Calculated electron affinity, ionisation energy and band gap for films that contain oxygen

Each of the 9 films that contain oxygen in the table has its electron affinity, ionisation energy and band gap listed, as calculated with vdW-DF-cx in SIESTA. The crystal structures had been relaxed with PBEsol before these calculations.

\begin{tabular}{lrrrrr}
\hline
crystal & crystal structure & film & electron affinity (eV) & ionisation energy (eV) & band gap (eV) \\
\hline
SiGeO4(110) & C222\_1 & 5.0 Å & 4.00 & 8.423 & 4.42 \\
NbAlO4(100) & C2/m & 11.6 Å & 4.40 & 7.659 & 3.26 \\
ZrO2(100) & Pca2\_1 & 7.9 Å & 3.57 & 7.133 & 3.56 \\
TaVO5(010) & P2\_1/m & 5.6 Å & 4.68 & 6.722 & 2.04 \\
Al4GeO8(001) & C2/m & 15.1 Å & 4.78 & 6.715 & 1.94 \\
AlInO3(11-20) & R3c & 5.2 Å & 4.83 & 6.479 & 1.65 \\
CdSnO3(0001) & R-3 & 10.0 Å & 4.69 & 6.390 & 1.70 \\
MgZn3O4(010) & Cm & 8.1 Å & 4.01 & 5.889 & 1.88 \\
ZrHfO4(110) & I4\_1/a & 7.1 Å & 2.25 & 5.749 & 3.50 \\
\hline
\end{tabular}

No crystal here exceeds the electron affinity of AlInO3(11-20), which is 4.83 eV, and none falls below that of ZrHfO4(110), which is 2.25 eV. In most pairs, the crystal with the larger band gap has the smaller electron affinity. SiGeO4(110) and ZrHfO4(110) go against this. The band gap is 4.42 eV for SiGeO4(110) and 3.50 eV for ZrHfO4(110), while the electron affinity is 4.00 eV for SiGeO4(110) and 2.25 eV for ZrHfO4(110), so SiGeO4(110) has the larger electron affinity despite its larger band gap. For the 3 crystals that contain aluminium, the mean electron affinity is 4.67 eV. For all other crystals it is 3.87 eV.